Here are 11 crystals of space group Pm-3m that contain oxygen with their lattice parameter a, elastic constant C11 and shear modulus. None of these numbers were measured. They come from SevenNet-0 calculations run in SevenNet.

```
crystal  a (Å)  C11 (GPa)  shear modulus (GPa)
Mg3ZnO4   4.28        235                 81.5
Na3AuO    4.64         63                 19.8
Ca3GeO    4.74        102                 33.0
Ca3SnO    4.84         87                 30.5
Ca3InO    4.87         82                 30.2
Eu3GaO    4.96        104                 26.7
Sr3InO    5.21         72                 23.2
BaCa3O    5.27         30                  8.8
Ba3SiO    5.46         66                 15.2
Ba3GeO    5.47         60                 16.4
Ba3InO    5.54         62                 15.2
```

There is a clear trend. A higher shear modulus tends to come with a higher elastic constant C11. A few crystals may break it. Not every crystal fits. Ca3SnO has a higher shear modulus than Eu3GaO, 30.5 GPa against 26.7 GPa. Yet its elastic constant C11 is lower, 87 GPa against 104 GPa. The series Ca3InO 30.2 GPa, Sr3InO 23.2 GPa, Ba3InO 15.2 GPa swaps one element for the next one down its group. The shear modulus decreases at each step.